This table holds calculated phonon-limited resistivity at 300 K and elastic constant C12 for 11 crystals of space group R-3m. The calculations used PBEsol and were run in the unnamed code.

| crystal | resistivity from phonons at 300 K (μΩ cm) | C12 (GPa) |
|---|---|---|
| Sc2PSe | 16 | 48 |
| Hf2AlN | 22 | 68 |
| Hf2GaC | 16 | 70 |
| Hf2Al3Pd | 36 | 72 |
| ZrTaGe2 | 46 | 79 |
| Ti3N2 | 52 | 87 |
| Mg2Ni3B | 25 | 90 |
| HfNbB2 | 8 | 118 |
| Hf2CO | 17 | 148 |
| TaNbC2 | 18 | 172 |
| Ta3Mo2 | 9 | 185 |

There is no clear trend linking the elastic constant C12 to the phonon-limited resistivity at 300 K in these results. Of the crystals in the table, Ti3N2 has the highest phonon-limited resistivity at 300 K, at 52 μΩ cm, and HfNbB2 has the lowest phonon-limited resistivity at 300 K, at 8 μΩ cm.